## Bulk modulus, elastic constant C33 and minimum optical phonon frequency of crystals that contain antimony

For this exercise we take 10 crystals that contain antimony and tabulate their bulk modulus, elastic constant C33 and minimum optical phonon frequency, values that were calculated with PET-MAD-S 1.6 using UPET.

```
crystal      structure  bulk modulus (GPa)  C33 (GPa)  min. optical phonon at Γ (cm⁻¹)
Al3In3Sb5As       P3m1                  49      96.28                            25.65
Al2In3Sb4P         R3m                  49      98.56                            27.54
Ga3InSb2As2       P3m1                  52     118.47                            33.96
CdSiSb2           P3m1                  44      83.56                            36.88
In3Sb2P          I-4m2                  49      69.24                            42.77
Ga3InSb4         P-4m2                  46      70.32                            43.84
AlGa2Sb2P         P3m1                  56     120.96                            47.08
GaInSbAs          P3m1                  52     112.66                            47.55
AuPdSnSb          P3m1                  76     142.67                            55.12
Mg4Sb2O9         P-3c1                 153     279.29                            95.55
```

The minimum optical phonon frequency and the bulk modulus tend to rise together: where the minimum optical phonon frequency is higher, the bulk modulus is usually higher too. A case that runs against it is CdSiSb2, whose minimum optical phonon frequency of 36.88 cm⁻¹ exceeds the 25.65 cm⁻¹ of Al3In3Sb5As, while its bulk modulus of 44 GPa is lower than the value for Al3In3Sb5As, 49 GPa. The minimum optical phonon frequency ranges from 25.65 cm⁻¹ for Al3In3Sb5As up to 95.55 cm⁻¹ for Mg4Sb2O9.